**Survey of lattice parameter a and density across crystals of space group P-3m1 that contain tin**

The table below gives the lattice parameter a and density of 8 crystals of space group P-3m1 that contain tin, calculated with revPBE in SIESTA. The mean atomic mass is not a calculated result but follows directly from the chemical formula.

```
crystal,a (Å),mean atomic mass (u),density (g/cm³)
CuAu2Pt3Sn6,4.2642,146,11.02
Ni3CuAu2Sn6,4.1516,112,9.35
CuAu2Pd3Sn6,4.2372,124,9.34
In3CuAu2Sn6,4.5515,126,7.65
Ba3Hf2SnO9,5.9785,69,7.56
Ba3HfSn2O9,5.9820,65,7.11
Sr3Hf2SnO9,5.8933,59,6.75
Si2Sn,4.1138,58,3.79
```

In terms of density, CuAu2Pt3Sn6 (11.02 g/cm³) and Si2Sn (3.79 g/cm³) mark the two ends of the range. As a rule, though not without exceptions, the crystals with a higher density are also those with a higher mean atomic mass. One departure from the trend involves Ni3CuAu2Sn6 and In3CuAu2Sn6. The density is 9.35 g/cm³ for Ni3CuAu2Sn6 and 7.65 g/cm³ for In3CuAu2Sn6, whereas the mean atomic mass is 112 u and 126 u respectively, so the mean atomic mass of Ni3CuAu2Sn6 is lower despite its higher density. The lower density of In3CuAu2Sn6 compared with Ni3CuAu2Sn6, despite its heavier atoms, is explained by its volume per atom: 27.39 Å³, as opposed to 19.91 Å³. Splitting the table, the 4 entries that contain gold average 9.34 g/cm³ in density, compared with 6.30 g/cm³ for the others.